The density and volume per atom of crystals that contain oxygen

For 13 crystals that contain oxygen I calculated the density and volume per atom with MACE-MPA-0, running the calculations in MACE 0.3.16. The results are in the table that follows. The mean atomic mass is not a result of the calculations. It follows from the formula.

```
crystal     structure  density (g/cm³)  volume per atom (Å³)  mean atomic mass (u)
NaAlO2           R-3m              3.5                 9.801                 20.49
LiFeO2         P6_3mc              4.0                 9.861                 23.70
VO2            P2_1/c              4.7                 9.707                 27.65
Mg2SnO4        spinel              4.7                11.621                 33.05
LaTi2O6         I-42m              4.7                13.056                 36.74
RbScNb2O6       I-42m              5.4                12.787                 41.22
Ba2ZrSi2O8       P4bm              4.4                15.889                 42.31
HfSiO4          P-4m2              7.0                10.686                 45.10
TaAlO4         I4_1/a              7.6                 9.946                 45.32
SrHfTiSnO6      F-43m              6.6                13.227                 52.87
CaHf2O5          Cmcm              6.7                14.829                 59.63
HfSnO4           Pmma              4.8                20.877                 60.20
Ba2SrHf3O9       Pmm2              7.9                14.643                 69.45
```

The volume per atom ranges from 9.707 Å³ for VO2 to 20.877 Å³ for HfSnO4. On the whole, the mean atomic mass is higher where the volume per atom is larger, though not in every case.

Compare LaTi2O6 with TaAlO4. Although LaTi2O6 has the larger volume per atom, 13.056 Å³ against 9.946 Å³, its mean atomic mass of 36.74 u is lower than that of TaAlO4, 45.32 u. The tendency is likewise broken by Ba2ZrSi2O8 and SrHfTiSnO6: the volume per atom is larger for Ba2ZrSi2O8 (15.889 Å³) than for SrHfTiSnO6 (13.227 Å³), but the mean atomic mass is lower for Ba2ZrSi2O8 (42.31 u) than for SrHfTiSnO6 (52.87 u). Of the crystals in the table, 5 contain hafnium. Their mean volume per atom is 14.852 Å³, while the others average 11.584 Å³. The volume per atom of LiFeO2 (9.861 Å³) is close to that of TaAlO4 (9.946 Å³). Their mean atomic masses, however, differ clearly, at 23.70 u and 45.32 u.